Calculations with PBE in Elk 10.4.9 provided the Fermi velocities of 6 crystals that contain arsenic, which are presented in the following table. The mean atomic mass is determined by the formula of each crystal and is therefore independent of the calculations.

```
crystal           mean atomic mass (u)  mean Fermi velocity (×10⁵ m/s)
TaNbAsP (Imm2)                   94.94                            3.31
ZrAs (P6_3/mmc)                  83.07                            4.25
TiAs (rock salt)                 61.39                            4.34
CoAs (NiAs type)                 66.93                            4.48
ZrAs (rock salt)                 83.07                            7.12
AsS (rock salt)                  53.49                           11.73
```

For most pairs of crystals in the table, the one with the higher Fermi velocity has the lower mean atomic mass. An exception is ZrAs (rock salt). Its Fermi velocity (7.12 ×10⁵ m/s) is higher than that of TiAs (4.34 ×10⁵ m/s), yet its mean atomic mass, 83.07 u, is higher than the 61.39 u of TiAs. Among the crystals in the table, AsS has the highest Fermi velocity, at 11.73 ×10⁵ m/s, and TaNbAsP has the lowest Fermi velocity, at 3.31 ×10⁵ m/s.